## Calculated minimum direct gaps of crystals that contain oxygen

For 8 crystals that contain oxygen, we worked out the minimum direct gaps. The method was PBEsol, and the program was GPAW 26.7.0. The table shows the values. The relaxation of the structures was done beforehand, with PBE. The column with the mean atomic mass needs no calculation. The formula is enough to find it.

\begin{tabular}{lrrr}
\hline
crystal & structure & minimum direct gap (eV) & mean atomic mass (u) \\
\hline
TiSnPb2O6 & I4/m & 2.08 & 68 \\
HfMnO3 & R-3 & 2.31 & 56 \\
Ba2ZrTiO6 & Pmm2 & 2.69 & 51 \\
SrTi2PbO6 & P4/mmm & 1.98 & 49 \\
ScTaO4 & Cmc2\_1 & 3.36 & 48 \\
LaAlO3 & cubic perovskite & 3.50 & 43 \\
YHO2 & Pnma & 4.67 & 30 \\
MgCo2O4 & spinel & 0.74 & 29 \\
\hline
\end{tabular}

In this table, the mean atomic mass and the minimum direct gap do not seem to be related.